### Comparing formation energy, maximum atomic spin moment and band gap on the k-point mesh in crystals that contain lithium

The table below collects the formation energy, maximum atomic spin moment and band gap on the k-point mesh for 8 crystals that contain lithium, computed with PBE+U in VASP. Gaps under 0.1 eV are given as zero. Unlike the other columns, the mean atomic mass follows from the formula alone.

| crystal | structure | formation energy (eV/atom) | mean atomic mass (u) | max. spin moment of an atom (μB) | gap on the k-point mesh (eV) |
|---|---|---|---|---|---|
| LiFeCuO2 | Pnma | -1.428 | 31.67 | 3.7 | 1.29 |
| Li5Ni3As4O16 | Pm | -1.838 | 27.37 | 1.8 | 0.00 |
| Li3Mn4CoO8 | C2/m | -2.019 | 26.72 | 4.4 | 0.00 |
| Li2Cr3O7 | P2_1/m | -2.054 | 23.49 | 2.2 | 0.53 |
| LiMnBO3 | P-6 | -2.520 | 20.11 | 4.6 | 2.81 |
| Li3CrB2O6 | P2_1/c | -2.626 | 15.87 | 2.9 | 3.40 |
| Li6MnB4O10 | P-1 | -2.627 | 14.28 | 4.6 | 3.57 |
| Li2VF6 | P4_2/mnm | -3.171 | 19.87 | 1.0 | 2.18 |

If we take just the 3 crystals that contain boron, their band gap on the k-point mesh averages 3.26 eV, against 0.80 eV for the other crystals. Broadly, crystals with a larger band gap on the k-point mesh have a lower mean atomic mass, though not every pair follows this. Not every pair fits. With 1.29 eV, LiFeCuO2 has a larger band gap on the k-point mesh than Li3Mn4CoO8 (0.00 eV), and still its mean atomic mass of 31.67 u is higher than that of Li3Mn4CoO8, 26.72 u.